**Computed elastic constant C44 and bulk modulus of crystals that contain silicon**

I ran PET-OMat-S calculations in UPET for 7 crystals that contain silicon, and the table gives the resulting elastic constant C44 and bulk modulus.

```
crystal,structure,C44 (GPa),bulk modulus (GPa)
Si3N4,I-43d,214.77,250.54
LaFe3Si2,P6/mmm,86.17,117.75
IrRuSi4,R-3m,41.62,173.57
VCo6Si3Ge3,P6mm,97.53,181.40
TaV5Si2C4,P-3m1,165.15,217.64
CrCo3Si4,R3,105.94,192.32
BaEuSi4,P-3m1,47.46,54.76
```

The elastic constant C44 ranges from 41.62 GPa for IrRuSi4 to 214.77 GPa for Si3N4. On the whole, the elastic constant C44 follows the bulk modulus: where the bulk modulus is higher, the elastic constant C44 is usually higher too. An exception is IrRuSi4: its bulk modulus (173.57 GPa) is higher than that of LaFe3Si2 (117.75 GPa), yet its elastic constant C44 (41.62 GPa) is lower than that of LaFe3Si2 (86.17 GPa).